Crystals that contain silicon: minimum optical phonon frequency, longitudinal speed of sound and Poisson's ratio from calculation

Using UPET at the PET-OMAD-S level, the minimum optical phonon frequency, longitudinal speed of sound and Poisson's ratio were worked out for 12 crystals that contain silicon, as the table shows.

```
crystal      structure  min. optical phonon at Γ (cm⁻¹)  longitudinal speed of sound (km/s)  Poisson's ratio
VW2Si4Ge2         C2/m                              145                                6.52             0.19
TiSi2             Fddd                              162                                8.10             0.20
Si2SnC3         Cmc2_1                              133                                8.62             0.21
SiGe3S8           R-3m                               95                                5.59             0.21
Ta2Si3Ge          Amm2                              126                                5.64             0.24
HfSiO           P4/nmm                              101                                5.82             0.25
Ta3Al2Si2C3        R3m                               47                                5.83             0.27
SiGe4Sn           P3m1                               41                                4.56             0.28
Si2Ge3Sn          Imm2                               61                                4.91             0.28
LaRu2Si2        I4/mmm                              107                                5.30             0.28
ZrTaSi2           Pmmm                              -98                                5.23             0.34
HfSiC2              Cm                               55                                5.30             0.39
```

The highest longitudinal speed of sound belonged to Si2SnC3 (8.62 km/s), the lowest to SiGe4Sn (4.56 km/s). The longitudinal speed of sound and the Poisson's ratio tended to move in opposite directions in this table. A counterexample came from Ta3Al2Si2C3 and SiGe3S8: with 5.83 km/s the longitudinal speed of sound of Ta3Al2Si2C3 was higher than the 5.59 km/s of SiGe3S8, but its Poisson's ratio of 0.27 was higher than 0.21. A similar departure appeared when HfSiC2 was set beside SiGe4Sn. Although the longitudinal speed of sound of HfSiC2 was higher, at 5.30 km/s to 4.56 km/s, its Poisson's ratio was higher, at 0.39 against 0.28. Where the table listed a negative phonon frequency, it was recording an imaginary one. Any imaginary frequency meant that the structure, as arranged here, was not stable.